Below, the table shows the density and mean nearest-neighbour distance of 12 crystals of two elements, as we calculate them with PET-OMAD-S in UPET. Unlike the other columns, the mean atomic mass is not a calculated result but follows from the formula.

| crystal | structure | density (g/cm³) | mean atomic mass (u) | mean nearest-neighbour distance (Å) |
|---|---|---|---|---|
| Au3Pt5 | I4/mmm | 20.7 | 196 | 2.796 |
| CdAu3 | Fm-3m | 16.7 | 176 | 2.834 |
| ZnAu3 | P-6m2 | 16.8 | 164 | 2.725 |
| Cs3Sb | Fm-3m | 4.7 | 130 | 3.904 |
| MgBi | WC type | 7.2 | 117 | 3.103 |
| In2Ni3 | R-3m | 9.1 | 81 | 2.555 |
| HfSi2 | I4/mmm | 8.2 | 78 | 2.662 |
| TiGe | CsCl type | 6.4 | 60 | 2.729 |
| ZrC | rock salt | 6.7 | 52 | 2.334 |
| Si7Pb | Pm | 3.8 | 50 | 2.380 |
| Cr2N | P-31m | 7.0 | 39 | 1.912 |
| Si3C | C2/m | 2.6 | 24 | 2.014 |

The largest mean nearest-neighbour distance we find is that of Cs3Sb, 3.904 Å, and the smallest mean nearest-neighbour distance is that of Cr2N, 1.912 Å. Crystals with a higher mean atomic mass tend to have a larger mean nearest-neighbour distance as well. Au3Pt5 does not follow this trend. Its mean atomic mass is higher than that of Cs3Sb (196 u against 130 u), but its mean nearest-neighbour distance is smaller (2.796 Å against 3.904 Å).